Fermi velocity and density of states near the Fermi level of crystals that contain tin

We calculated Fermi velocity and density of states near the Fermi level for 9 crystals that contain tin. The method was r2SCAN+D3(BJ), and the program was GPAW 26.7.0. The geometries used here were relaxed with PBEsol first. Unlike the other columns, the mean atomic mass follows from the formula and was not calculated.

| crystal | mean Fermi velocity (×10⁵ m/s) | mean atomic mass (u) | DOS within 0.2 eV of the Fermi level (states/eV per atom) |
|---|---|---|---|
| SnAs (rock salt) | 15.5 | 96.8 | 0.30 |
| SnP (I4mm) | 14.3 | 74.8 | 0.23 |
| AlCuSn (I4mm) | 12.3 | 69.7 | 0.36 |
| GaCuSn (I4mm) | 12.2 | 84.0 | 0.37 |
| Li2AgSn (F-43m) | 10.6 | 60.1 | 0.25 |
| LiMgSn (half-Heusler) | 8.8 | 50.0 | 0.39 |
| CdSnAs2 (R-3m) | 7.7 | 95.2 | 0.52 |
| SnP (P-3m1) | 4.9 | 74.8 | 0.18 |
| GeSn (P-3m1) | 4.5 | 95.7 | 0.19 |

Knowing the Fermi velocity of a crystal here says little about its density of states near the Fermi level.